## Calculated surface energy and density of states near the Fermi level for films that contain titanium

Surface energy and density of states near the Fermi level of 17 films that contain titanium, from r2SCAN calculations in the unnamed code.

| crystal | crystal structure | film | surface energy (J/m²) | DOS within 0.2 eV of the Fermi level (states/eV per atom) |
|---|---|---|---|---|
| TiSiGe(001) | C2/c | 8.6 Å | 1.78 | 0.605 |
| TiAl(110) | P4/mmm | 12.0 Å | 1.78 | 0.851 |
| TiVGe4(110) | F222 | 8.5 Å | 1.49 | 0.431 |
| TiGe2(100) | Fddd | 8.7 Å | 1.52 | 0.543 |
| HfTiSi2Ge2(110) | F222 | 4.3 Å | 1.28 | 0.452 |
| TiAu4(100) | I4/m | 9.7 Å | 1.65 | 0.588 |
| TiH2(110) | fluorite | 10.9 Å | 1.73 | 0.504 |
| LiTiO2(100) | I4_1/amd | 4.1 Å | 1.07 | 0.499 |
| Ti2Mo5(001) | C2/m | 13.9 Å | 3.24 | 0.969 |
| HfTi4N4(001) | I4/m | 8.4 Å | 1.62 | 0.453 |
| Ti3In3Ir2(10-10) | P-62m | 6.3 Å | 1.94 | 0.748 |
| ZrHfTiN3(010) | Imm2 | 6.7 Å | 1.55 | 0.368 |
| Ti3Sn(10-10) | P6_3/mmc | 15.2 Å | 1.66 | 1.215 |
| TiSi(010) | Cmmm | 16.4 Å | 1.20 | 0.588 |
| TiTaAl4(010) | Amm2 | 3.9 Å | 1.97 | 0.512 |
| TiTaC(11-20) | P3m1 | 10.7 Å | 3.18 | 0.715 |
| TiNbO4(010) | Cmmm | 3.4 Å | 1.14 | 0.357 |

Crystals with a higher surface energy mostly have a higher density of states near the Fermi level. An exception is HfTi4N4(001): its surface energy is higher than that of TiSi(010) (1.62 J/m² against 1.20 J/m²), yet its density of states near the Fermi level is lower (0.453 states/eV per atom against 0.588 states/eV per atom). Crystals that contain hafnium (3 of them) average 0.424 states/eV per atom in density of states near the Fermi level, against 0.652 states/eV per atom for the others. TiAu4(100) and Ti3Sn(10-10) have nearly the same surface energy (1.65 J/m², 1.66 J/m²) but clearly different density of states near the Fermi level (0.588 states/eV per atom, 1.215 states/eV per atom). Density of states near the Fermi level is highest for Ti3Sn(10-10) (1.215 states/eV per atom) and lowest for TiNbO4(010) (0.357 states/eV per atom).